# The mean nearest-neighbour distance and density of crystals of space group I-4m2 that contain phosphorus

The mean nearest-neighbour distance and density of 9 crystals of space group I-4m2 that contain phosphorus are listed below. They were computed with SevenNet, using SevenNet-0.

| crystal | mean nearest-neighbour distance (Å) | density (g/cm³) |
|---|---|---|
| In3SbP2 | 2.644 | 4.94 |
| In3AsP2 | 2.594 | 4.88 |
| In2CuPSe2 | 2.512 | 5.19 |
| Ga2In3P5 | 2.485 | 4.42 |
| Al2In3P5 | 2.481 | 3.84 |
| Al2InAs2P | 2.475 | 3.98 |
| Al3As2P | 2.434 | 3.21 |
| In2BAs2P | 2.341 | 5.28 |
| InB2AsP2 | 2.098 | 4.67 |

The mean nearest-neighbour distance does not follow the density in any clear way in this table. At the top of the range in mean nearest-neighbour distance stands In3SbP2, with 2.644 Å. At the bottom stands InB2AsP2, with 2.098 Å. A calculated crystal is not necessarily one that can be made. These calculations do not decide this. Some of the crystals here are known only on paper.